**Gap between filled and empty levels and maximum atomic spin moment of point defects in crystals that contain fluorine**

The numbers below are calculated, not measured. They give gap between filled and empty levels and maximum atomic spin moment for 9 point defects in crystals that contain fluorine, from PBEsol runs in VASP. I didn't relax the structures with the method used here. They had been relaxed with PBE beforehand.

| crystal | crystal structure | defect | gap between filled and empty levels (eV) | max. spin moment of an atom (μB) |
|---|---|---|---|---|
| CsBe2BO3F2 | R32 | Ge-doped, cell of 36 atoms | 0.96 | 0.31 |
| BaF2 | fluorite | F vacancy, cell of 23 atoms | 0.40 | 0.03 |
| BeF2 | P3_121 | Be vacancy, cell of 26 atoms | 0.34 | 0.45 |
| CaZnF4 | I4_1/a | F vacancy, cell of 23 atoms | 0.30 | 0.27 |
| CaAlF5 | C2/c | Pb-doped, cell of 28 atoms | 0.09 | 0.30 |
| Mg3ZnF8 | Pmmm | Ag-doped, cell of 36 atoms | 0.02 | 0.58 |
| KAgGeF6 | F-43m | Sb-doped, cell of 36 atoms | 0.00 | 0.21 |
| AlF3 | Cmcm | Al vacancy (site 2 of 2), cell of 23 atoms | 0.00 | 0.45 |
| BaPdF4 | I4/mcm | Ba vacancy, cell of 23 atoms | 0.00 | 0.39 |

Maximum atomic spin moment and gap between filled and empty levels don't seem related here. Neither one tells you much about the other.